# Calculated maximum gap near the Fermi level and change in volume per atom of point defects in crystals that contain phosphorus

We calculated the maximum gap near the Fermi level and change in volume per atom of 9 point defects in crystals that contain phosphorus with r2SCAN in VASP. The table collects the results.

```
crystal,crystal structure,defect,max. gap near the Fermi level (eV),change in volume (%)
BP,zinc blende,"Cd-doped, cell of 54 atoms",0.8,3.379
LaYP2O8,I-4m2,25% Ge,5.6,3.166
Al2GaAs2P,Cm,25% Te,1.6,3.039
Al2AsP,R3m,"Mg-doped, cell of 28 atoms",1.8,1.199
InP,zinc blende,"Sn-doped, cell of 32 atoms",0.9,0.961
Al6AsP5,Cm,"Si-doped, cell of 36 atoms",1.5,0.785
Al4Sb2AsP,R3m,"Zn-doped, cell of 32 atoms",1.0,-0.477
GaAlP2,P-4m2,"Si-doped, cell of 32 atoms",1.8,-0.934
B3AsP2,Imm2,"S-doped, cell of 30 atoms",1.4,-1.132
```

The data show no clear connection between the maximum gap near the Fermi level and the change in volume per atom. LaYP2O8 with 25% Ge has the largest maximum gap near the Fermi level in the table (5.6 eV), and Cd-doped BP has the smallest maximum gap near the Fermi level (0.8 eV).